The table below gives the density of states near the Fermi level and maximum atomic spin moment for 13 point defects in crystals that contain cobalt. All numbers come from WC calculations run in GPAW. The structures used here come from an earlier relaxation with PBEsol.

```
crystal	crystal structure	defect	DOS within 0.4 eV of the Fermi level (states/eV per atom)	max. spin moment of an atom (μB)
Fe3Co2Ni7	Pmmm	14.3% Au	0.88	2.77
AlFeCo2	Heusler	Ga-doped, cell of 32 atoms	0.45	2.64
MnCo4Ni3	P-4m2	25% Fe	1.25	2.61
CoO	R-3m	Co vacancy, cell of 27 atoms	0.88	2.31
Co	hcp	Mn-doped, cell of 36 atoms	1.11	2.09
Co3Cu3Pt2	P4mm	25% Ir	0.92	1.74
Co3NiSi4	P4/mmm	16.7% Fe	0.63	0.98
Co2B	I4/mcm	Cl-doped, cell of 24 atoms	1.05	0.91
CoCuO4	Cmmm	Au-doped, cell of 24 atoms	0.68	0.89
TiAlCoPt	Pmmm	25% Ni	0.86	0.65
LiCoAs	P4/nmm	As-on-Li antisite, cell of 24 atoms	0.63	0.09
TiCo2	cubic Laves	Mo-doped, cell of 24 atoms	1.43	0.00
Al7Co	P-6m2	Cu-doped, cell of 32 atoms	0.45	0.00
```

The mean maximum atomic spin moment differs between two groups. It is 2.12 μB for the 3 crystals that contain nickel. It is 1.13 μB for the others. The density of states near the Fermi level does not show a clear connection to the maximum atomic spin moment here.